## Net spin moment per atom and mean nearest-neighbour distance of crystals that contain iron

This table holds calculated net spin moment per atom and mean nearest-neighbour distance for 8 crystals that contain iron. The method was PBEsol, and the program was VASP 6.6.1. The mean atomic mass column follows directly from each formula.

| crystal | mean atomic mass (u) | net moment per atom (μB) | mean nearest-neighbour distance (Å) |
|---|---|---|---|
| Fe2Co3Pd (P3m1) | 65.82 | 1.73 | 2.451 |
| LiFe3 (Cu3Au type) | 43.62 | 1.43 | 2.466 |
| Ga2FeTe4 (P-42m) | 100.81 | 0.55 | 2.581 |
| Li2Mn3FeO8 (R3m) | 25.90 | 0.28 | 1.884 |
| FeB2 (P6/mmm) | 25.82 | 0.21 | 1.900 |
| Fe2CoNiB4 (Pmm2) | 34.07 | 0.15 | 1.956 |
| FePt3B4 (Cm) | 85.54 | 0.03 | 2.008 |
| NaFeS2 (P4_12_12) | 35.74 | 0.00 | 2.319 |

The mean nearest-neighbour distance is largest for Ga2FeTe4 and smallest for Li2Mn3FeO8. As a rule, though not in every case, the crystals with a higher mean atomic mass also have a larger mean nearest-neighbour distance. FePt3B4 and LiFe3 go against this tendency. The mean atomic mass of FePt3B4 is 85.54 u and that of LiFe3 is 43.62 u, but the mean nearest-neighbour distance of FePt3B4, 2.008 Å, is smaller than that of LiFe3, 2.466 Å.